Calculations with MACE-MPA-0 in MACE 0.3.16 provided the longitudinal speed of sound, formation energy, transverse speed of sound and mean nearest-neighbour distance of the 10 crystals of four elements collected in the following table.

| crystal | longitudinal speed of sound (km/s) | formation energy (eV/atom) | transverse speed of sound (km/s) | mean nearest-neighbour distance (Å) |
|---|---|---|---|---|
| Y2Tl2S3O (Pm) | 3.0 | -1.7522 | 1.7 | 2.64 |
| MgSnPb2Te4 (P2/m) | 3.1 | -0.4865 | 1.7 | 3.14 |
| SrLi4Se2I2 (P4/mmm) | 3.3 | -1.3741 | 1.7 | 2.73 |
| Al2GaIn3Sb6 (P-4m2) | 3.8 | -0.1363 | 2.0 | 2.74 |
| PdPt5Si5Ge (Pmm2) | 4.7 | -0.5443 | 2.3 | 2.44 |
| TaNbAg2O6 (R3) | 4.8 | -2.0408 | 2.3 | 2.04 |
| TiSiPb2O6 (Fm-3m) | 6.0 | -2.2181 | 3.2 | 2.05 |
| La2ScInO6 (P4/mmm) | 6.4 | -2.9254 | 3.4 | 2.21 |
| SrCaTi2O6 (Fm-3m) | 8.5 | -3.2622 | 4.9 | 2.12 |
| TiCr3Mo4N8 (P3m1) | 8.7 | -0.5584 | 4.7 | 2.11 |

In general, the longitudinal speed of sound tends to be higher where the transverse speed of sound is higher. SrCaTi2O6 and TiCr3Mo4N8 do not follow the tendency. The transverse speed of sound is 4.9 km/s for SrCaTi2O6 and 4.7 km/s for TiCr3Mo4N8, so higher for SrCaTi2O6, while the longitudinal speed of sound of SrCaTi2O6 (8.5 km/s) is lower than that of TiCr3Mo4N8 (8.7 km/s).

Taken as a group, the 3 crystals that contain titanium reach a mean longitudinal speed of sound of 7.7 km/s. The mean for the rest of the table is 4.2 km/s. The values of the longitudinal speed of sound span the interval between 3.0 km/s, found for Y2Tl2S3O, and 8.7 km/s, found for TiCr3Mo4N8.

It should be recognized that such calculations cannot determine whether every crystal listed can actually be prepared. Several are known only from theory.